## Table of density of states near the Fermi level and work function for films that contain aluminium

Using rSCAN as implemented in GPAW 26.7.0, the density of states near the Fermi level and work function were computed for 7 films that contain aluminium. The table summarizes these values. Before these calculations, the structures had been relaxed with PBEsol.

| crystal | crystal structure | film | DOS within 0.2 eV of the Fermi level (states/eV per atom) | work function (eV) |
|---|---|---|---|---|
| Li9Al4(001) | P-1 | 15.4 Å | 0.24 | 2.97 |
| Li3Al2(10-11) | – | 11 Å, Li at the surface | 0.28 | 3.39 |
| Al4Cu(110) | Immm | 9.0 Å | 0.37 | 4.02 |
| Al2CuIr(110) | – | 8 Å, Al at the surface | 0.40 | 4.93 |
| NbAl2Ru(100) | I-4m2 | 5.9 Å | 0.55 | 4.57 |
| Al3Pt2(10-10) | P-3m1 | 3.6 Å | 0.56 | 4.70 |
| Nb2Al3W3(100) | – | 8 Å, W at the surface | 0.69 | 5.01 |

The values of work function span the interval between Li9Al4(001), at 2.97 eV, and Nb2Al3W3(100), at 5.01 eV. The work function and the density of states near the Fermi level tend to rise together: most crystals with a larger work function also have a higher density of states near the Fermi level. Not every pair follows this rule. With 4.93 eV against 4.57 eV, Al2CuIr(110) has a larger work function than NbAl2Ru(100), but its density of states near the Fermi level is lower: 0.40 states/eV per atom compared with 0.55 states/eV per atom. Little separates Al2CuIr(110) and Nb2Al3W3(100) in work function (4.93 eV and 5.01 eV), but their density of states near the Fermi level clearly differs, at 0.40 states/eV per atom and 0.69 states/eV per atom respectively.